For 12 crystals of space group P-43m that contain antimony, shear modulus and volume per atom were computed at the PET-OMAD-S level using UPET and are summarized in the table.

| crystal | shear modulus (GPa) | volume per atom (Å³) |
|---|---|---|
| Sc4NiPd3Sb4 | 48.9 | 20.18 |
| In4Sb3P | 19.8 | 32.06 |
| In4SbN3 | 31.0 | 19.44 |
| B4SbAs3 | 95.1 | 14.63 |
| Ga4Sb3As | 29.6 | 26.98 |
| Mg4Ag3PdSb4 | 20.7 | 22.00 |
| Ta3NbRu4Sb4 | 59.1 | 19.14 |
| Sc4Ni3PdSb4 | 57.0 | 18.97 |
| Cd4AgAu3Sb4 | 12.3 | 23.46 |
| Mg4Ag3AuSb4 | 16.4 | 22.55 |
| B4Sb3As | 74.5 | 16.71 |
| Mg4Ag4SbAs3 | 7.3 | 20.56 |

The data show a general trend of volume per atom falling with increasing shear modulus. Compared with Mg4Ag4SbAs3, Ga4Sb3As has a higher shear modulus (29.6 GPa against 7.3 GPa), while its volume per atom is larger (26.98 Å³ against 20.56 Å³). In4Sb3P has the largest volume per atom in the table (32.06 Å³), and B4SbAs3 has the smallest volume per atom (14.63 Å³).